# Calculated minimum direct gap, mean nearest-neighbour distance, density and maximum zone-centre phonon frequency without LO shift for crystals of space group I4/mmm

The following 9 crystals of space group I4/mmm were calculated with PBEsol. The program was VASP. The table shows their minimum direct gap, mean nearest-neighbour distance, density and maximum zone-centre phonon frequency without LO shift.

| crystal | minimum direct gap (eV) | mean nearest-neighbour distance (Å) | density (g/cm³) | max. phonon at Γ, no LO shift (cm⁻¹) |
|---|---|---|---|---|
| SnPb4Te5 | 0.405 | 3.1892 | 7.98 | 113 |
| Na6SeS2 | 2.212 | 2.8441 | 2.17 | 257 |
| Mg3SeS2 | 2.755 | 2.5787 | 3.26 | 277 |
| NaBrF | 1.119 | 2.2917 | 3.53 | 344 |
| K2MgF4 | 6.741 | 2.1681 | 2.88 | 488 |
| Y2TeO2 | 2.223 | 2.4585 | 6.02 | 518 |
| Sr2TiO4 | 2.125 | 2.0999 | 5.07 | 557 |
| Th2SeN2 | 1.731 | 2.5348 | 9.55 | 572 |
| Mg4ZnO5 | 3.606 | 2.1010 | 4.28 | 629 |

The maximum zone-centre phonon frequency without LO shift reaches its maximum for Mg4ZnO5 and its minimum for SnPb4Te5. The two values are 629 cm⁻¹ and 113 cm⁻¹. On the whole, the maximum zone-centre phonon frequency without LO shift is lower where the mean nearest-neighbour distance is larger. This is a tendency, not a law. Not every pair follows this. Th2SeN2 has a mean nearest-neighbour distance of 2.5348 Å, and K2MgF4 one of 2.1681 Å. The maximum zone-centre phonon frequency without LO shift of Th2SeN2 is higher, however, at 572 cm⁻¹ compared with 488 cm⁻¹.